Density and mean nearest-neighbour distance in a set of crystals of space group P3m1 that contain carbon

Each row is one of 10 crystals of space group P3m1 that contain carbon. The density and mean nearest-neighbour distance come from calculations with PBEsol. The program was GPAW.

| crystal | density (g/cm³) | mean nearest-neighbour distance (Å) |
|---|---|---|
| W4MoAs4C | 12.96 | 2.45 |
| TaNbWC3 | 12.76 | 2.19 |
| TaNbVC3 | 9.70 | 2.16 |
| PtSi2SnC2 | 8.07 | 2.02 |
| Ti2PbCN2 | 7.80 | 2.14 |
| Zr2Si3Sn2C3 | 5.54 | 2.13 |
| HfSi5Ge3C3 | 5.42 | 2.18 |
| Ge7C | 5.36 | 2.29 |
| GeC5 | 4.80 | 1.59 |
| Si3Sn2C | 4.42 | 2.26 |

Of all the crystals here, W4MoAs4C has the highest density: 12.96 g/cm³. At the other end sits Si3Sn2C, with 4.42 g/cm³. Do not look for a pattern between mean nearest-neighbour distance and density here. The table shows none.

For the 3 crystals that contain germanium, the density averages 5.19 g/cm³. For all the others it averages 8.75 g/cm³. TaNbVC3 and Zr2Si3Sn2C3 have almost the same mean nearest-neighbour distance: 2.16 Å and 2.13 Å. Their density differs clearly, 9.70 g/cm³ against 5.54 g/cm³.

A calculation cannot show that a crystal can be made. Some of those listed exist only on paper.